**Worked example with films with (0001) faces and their electron affinity and mean nearest-neighbour distance**

In this example we computed the electron affinity and mean nearest-neighbour distance of 7 films with (0001) faces. Every calculation used PBE and was run in GPAW.

| crystal | crystal structure | film | electron affinity (eV) | mean nearest-neighbour distance (Å) |
|---|---|---|---|---|
| GeO2(0001) | P3_121 | 11.6 Å | 4.98 | 1.771 |
| K3P(0001) | P6_3/mmc | 5.1 Å | 1.83 | 3.417 |
| Y2O3(0001) | P-3m1 | 17.7 Å | 2.11 | 2.278 |
| Sn3N4(0001) | P6_3/m | 3.5 Å | 4.89 | 2.031 |
| Ge5Se4O6(0001) | – | 10 Å, Se at the surface | 5.29 | 1.943 |
| NaMo3Se3(0001) | P6_3/m | 4.5 Å | 4.25 | 2.644 |
| Na3P(0001) | P6_3/mmc | 8.8 Å | 2.17 | 2.908 |

The electron affinity was largest for Ge5Se4O6(0001) at 5.29 eV and smallest for K3P(0001) at 1.83 eV. The electron affinity and the mean nearest-neighbour distance tended to move in opposite directions. Crystals whose electron affinity was larger mostly had a mean nearest-neighbour distance that was smaller. The trend did not hold for every pair. Ge5Se4O6(0001) had the larger electron affinity (5.29 eV against 4.98 eV), yet its mean nearest-neighbour distance (1.943 Å) was larger than that of GeO2(0001) (1.771 Å).